The table below lists the volume per atom, density of states near the Fermi level and Fermi velocity of 7 crystals that contain gold, as calculated with r2SCAN+D4 in VASP.

```
crystal               volume per atom (Å³)  DOS within 0.2 eV of the Fermi level (states/eV per atom)  mean Fermi velocity (×10⁵ m/s)
In2Au (antifluorite)                 23.41                                                      0.332                            12.0
Al2Au (antifluorite)                 17.88                                                      0.293                            11.3
Ga2Au (antifluorite)                 18.66                                                      0.287                            11.6
Li3Au (Fm-3m)                        14.97                                                      0.307                             7.7
TlAuSe2 (I-4m2)                      25.36                                                      0.715                             4.1
AuSb2 (fluorite)                     26.28                                                      0.338                            11.3
MgAu (CsCl type)                     17.23                                                      0.266                            14.1
```

Of the crystals in the table, AuSb2 has the largest volume per atom, at 26.28 Å³, and Li3Au has the smallest, at 14.97 Å³. The data indicate that density of states near the Fermi level and volume per atom tend to increase together. A higher density of states near the Fermi level is mostly accompanied by a larger volume per atom. The tendency is not followed by Li3Au and Ga2Au. Here Li3Au has the higher density of states near the Fermi level, 0.307 states/eV per atom compared with 0.287 states/eV per atom, while its volume per atom of 14.97 Å³ is smaller than the value of 18.66 Å³ for Ga2Au. A monotonic increase in volume per atom is seen down the group in the series Al2Au 17.88 Å³, Ga2Au 18.66 Å³, In2Au 23.41 Å³.